# Degree of spin polarisation near the Fermi level, mean nearest-neighbour distance, maximum atomic spin moment and density of crystals that contain cobalt

The degree of spin polarisation near the Fermi level, mean nearest-neighbour distance, maximum atomic spin moment and density of 13 crystals that contain cobalt were calculated with LDA in VASP and are gathered in the table that follows.

| crystal | degree of spin polarisation (%) | mean nearest-neighbour distance (Å) | max. spin moment of an atom (μB) | density (g/cm³) |
|---|---|---|---|---|
| In2CoNi (P4/mmm) | 2.98 | 2.645 | 0.4 | 10.09 |
| Co3Ni3Sb2 (P4mm) | 10.74 | 2.553 | 0.3 | 10.35 |
| AlCoCuIr (P3m1) | 18.70 | 2.464 | 0.5 | 11.58 |
| TaAlCo6 (P4/mmm) | 23.44 | 2.449 | 0.6 | 10.75 |
| Co4Ni2Ir (Cm) | 26.05 | 2.413 | 1.6 | 12.14 |
| Fe3Co3Si2 (R3m) | 35.99 | 2.366 | 2.5 | 8.05 |
| Co2B (I4/mcm) | 46.09 | 2.078 | 0.7 | 8.77 |
| CoNiCu2 (P4mm) | 46.80 | 2.413 | 1.4 | 9.70 |
| CoCu3 (Cmmm) | 47.70 | 2.398 | 1.3 | 9.64 |
| Co5NiPd2 (P3m1) | 50.66 | 2.426 | 1.7 | 10.46 |
| CrCoAs (P4/nmm) | 53.74 | 2.335 | 1.7 | 8.56 |
| InTlCo4 (P-6m2) | 66.55 | 2.462 | 1.3 | 11.57 |
| Co2SiO4 (I-42m) | 99.98 | 1.715 | 2.5 | 4.30 |

Of the crystals in the table, In2CoNi has the largest mean nearest-neighbour distance, at 2.645 Å, and Co2SiO4 has the smallest, at 1.715 Å. Crystals with a larger mean nearest-neighbour distance tend to have a smaller maximum atomic spin moment, though the trend is not strict. Among the crystals that break the pattern are Co5NiPd2 and Co2B, where a larger mean nearest-neighbour distance for Co5NiPd2 (2.426 Å against 2.078 Å) goes with a larger maximum atomic spin moment (1.7 μB against 0.7 μB). A near match in mean nearest-neighbour distance (2.366 Å for Fe3Co3Si2, 2.398 Å for CoCu3) does not carry over to the maximum atomic spin moment, which is 2.5 μB for Fe3Co3Si2 and 1.3 μB for CoCu3.